**Densities of states near the Fermi level for a set of crystals that contain scandium**

Table 1 lists the densities of states near the Fermi level of 10 crystals that contain scandium, calculated at the PBEsol level with SIESTA. For the geometries, we relied on an earlier relaxation with PBE. Unlike the other columns, the mean atomic mass is obtained from the formula rather than from the calculations.

| crystal | DOS within 0.2 eV of the Fermi level (states/eV per atom) | mean atomic mass (u) |
|---|---|---|
| ScTa2V (Pmm2) | 1.1 | 114 |
| Li2ScTaSe4 (P2/m) | 0.4 | 69 |
| Sc4GaIn (P-6m2) | 1.3 | 61 |
| ScBiO3 (I4/mcm) | 0.5 | 60 |
| La2ScTiO6 (P4/mmm) | 0.5 | 47 |
| ScVSi2S2 (P4mm) | 0.5 | 36 |
| ScV4N5 (P4/mmm) | 0.7 | 32 |
| ScTi3N4 (Pm-3m) | 0.4 | 31 |
| ScTiCN (R3m) | 0.1 | 30 |
| ScBN2 (C2/m) | 0.1 | 21 |

Similar mean atomic masses do not guarantee similar densities of states near the Fermi level: Sc4GaIn and ScBiO3 have mean atomic masses of 61 u and 60 u but densities of states near the Fermi level of 1.3 states/eV per atom and 0.5 states/eV per atom. Crystals with a higher mean atomic mass tend to have a higher density of states near the Fermi level as well. For Li2ScTaSe4 and ScV4N5, the trend does not hold: the mean atomic mass is 69 u for Li2ScTaSe4 and 32 u for ScV4N5, whereas the density of states near the Fermi level is 0.4 states/eV per atom and 0.7 states/eV per atom, respectively, so the density of states near the Fermi level of Li2ScTaSe4 is lower.